PBE0@PBE calculations in GPAW supplied the band gaps of the 10 crystals that contain magnesium in the following table. The crystal structures had been relaxed beforehand with PBE. Unlike the other quantities, the mean atomic mass requires no calculation beyond the formula.

```
crystal,structure,mean atomic mass (u),band gap (eV)
MgZnSiSnO6,R3,33,5.2
MgCO3,R-3c,17,7.9
MgZn3O4,P-43m,36,3.7
BaMg2P2,P-3m1,50,2.5
Mg2Cd3Te4Se,Cm,98,2.5
Mg2PBr,R3m,40,1.8
Mg7SiN6,Ibam,20,3.3
MgO,zinc blende,20,5.8
MgCdTe2,P3m1,98,2.6
Mg3Cd3Te5Se,Cm,94,2.8
```

The band gap ranges from 1.8 eV for Mg2PBr to 7.9 eV for MgCO3. The band gap and the mean atomic mass broadly run against each other: crystals whose band gap is larger mostly have a lower mean atomic mass.

A departure from this is found for MgCdTe2 and Mg2PBr. Although the band gap of MgCdTe2 is larger (2.6 eV versus 1.8 eV), its mean atomic mass is higher (98 u versus 40 u). Dividing the table by whether the crystals contain oxygen gives a mean band gap of 5.7 eV for the 4 that do and 2.6 eV for those that do not.